Table of minimum direct gaps, crystals that contain nitrogen

For 10 crystals that contain nitrogen, minimum direct gaps were computed. The method was r2SCAN+rVV10, and the program was VASP. The table shows the results. Before these calculations, the structures had been relaxed with r2SCAN. The mean atomic mass comes from the formula, not from the calculations.

```
crystal          minimum direct gap (eV)  mean atomic mass (u)
Ge3Sn3N8 (P-6)                      1.13                    49
Sc4AlN5 (R-3m)                      1.70                    28
SbNO (Cc)                           2.09                    51
KCSN (Pbcm)                         4.50                    24
B3PN2 (Imm2)                        1.00                    15
YSc2Al2N5 (R3m)                     1.50                    30
CaCN2 (R-3m)                        4.72                    20
Sc2AlN3 (P-3m1)                     2.25                    26
Y3Sc4N7 (Cm)                        1.07                    39
Mg2NF (P-3m1)                       0.69                    20
```

Sorting by minimum direct gap gives no clear order in the mean atomic mass.